## Calculated volume per atom and density of crystals of space group Cm

We calculate volume per atom and density for 9 crystals of space group Cm with PBE, using VASP 6.6.1, and list them below. The calculations do not produce the mean atomic mass. The formula determines it.

```
crystal   volume per atom (Å³)  mean atomic mass (u)  density (g/cm³)
Mg5As                    21.76                    33              2.5
Al4Co                    17.04                    33              3.3
SiP5                     16.77                    30              3.0
TiAl3                    16.27                    32              3.3
LiSi2C2                  15.06                    17              1.9
Al4NiPt3                 14.19                    94             11.0
ScAl3N3                  13.27                    24              3.0
Li3H2                    12.60                     5              0.6
RuWO4                    11.18                    58              8.6
```

No clear trend links volume per atom to mean atomic mass in this table. The volume per atom is largest for Mg5As, at 21.76 Å³, and smallest for RuWO4, at 11.18 Å³.